Calculated density and volume per atom of crystals that contain indium

We calculated the density and volume per atom for 15 crystals that contain indium using PBE in VASP, and the results are gathered in the table. The mean atomic mass in the table is taken from the formula, not from the calculations.

```json
[
  {"crystal": "Ga3InAsP", "structure": "P4/mmm", "density (g/cm³)": 4.9, "volume per atom (Å³)": 24.5, "mean atomic mass (u)": 71.65},
  {"crystal": "In5O", "structure": "F-43m", "density (g/cm³)": 6.2, "volume per atom (Å³)": 26.3, "mean atomic mass (u)": 98.35},
  {"crystal": "InAs2", "structure": "R-3m", "density (g/cm³)": 5.7, "volume per atom (Å³)": 25.9, "mean atomic mass (u)": 88.22},
  {"crystal": "Ta4In", "structure": "I4/m", "density (g/cm³)": 14.6, "volume per atom (Å³)": 19.1, "mean atomic mass (u)": 167.72},
  {"crystal": "NaInTe", "structure": "Pmmm", "density (g/cm³)": 3.4, "volume per atom (Å³)": 43.4, "mean atomic mass (u)": 88.47},
  {"crystal": "Sr2In", "structure": "P6/mmm", "density (g/cm³)": 4.6, "volume per atom (Å³)": 35.1, "mean atomic mass (u)": 96.69},
  {"crystal": "In3Se", "structure": "P4/mmm", "density (g/cm³)": 3.7, "volume per atom (Å³)": 47.0, "mean atomic mass (u)": 105.86},
  {"crystal": "InSbO2", "structure": "P6/mmm", "density (g/cm³)": 5.4, "volume per atom (Å³)": 20.6, "mean atomic mass (u)": 67.14},
  {"crystal": "In2Te2O", "structure": "Cmc2_1", "density (g/cm³)": 4.9, "volume per atom (Å³)": 33.6, "mean atomic mass (u)": 100.17},
  {"crystal": "InAlSb2", "structure": "P-4m2", "density (g/cm³)": 4.8, "volume per atom (Å³)": 33.2, "mean atomic mass (u)": 96.33},
  {"crystal": "In3H", "structure": "Cu3Au type", "density (g/cm³)": 6.3, "volume per atom (Å³)": 22.8, "mean atomic mass (u)": 86.37},
  {"crystal": "Al5InAs6", "structure": "R3", "density (g/cm³)": 4.0, "volume per atom (Å³)": 24.4, "mean atomic mass (u)": 58.27},
  {"crystal": "In6O", "structure": "R-3", "density (g/cm³)": 6.9, "volume per atom (Å³)": 24.4, "mean atomic mass (u)": 100.70},
  {"crystal": "In3SbAs2", "structure": "P2", "density (g/cm³)": 6.6, "volume per atom (Å³)": 25.9, "mean atomic mass (u)": 102.68},
  {"crystal": "AlIn2As3", "structure": "Imm2", "density (g/cm³)": 4.9, "volume per atom (Å³)": 27.4, "mean atomic mass (u)": 80.23}
]
```

Crystals with a larger volume per atom tend to have a lower density, though the trend has exceptions. A case that breaks the pattern is In5O. Its volume per atom of 26.3 Å³ is larger than the 24.4 Å³ of Al5InAs6, and yet its density, at 6.2 g/cm³, is higher than the 4.0 g/cm³ of Al5InAs6. Although the atoms of In5O take up more room than those of Al5InAs6, they are heavier on average (98.35 u against 58.27 u). As density is mean atomic mass divided by volume per atom, this makes In5O the denser one.

PBE usually gives volumes slightly larger than measured, and so densities slightly too low.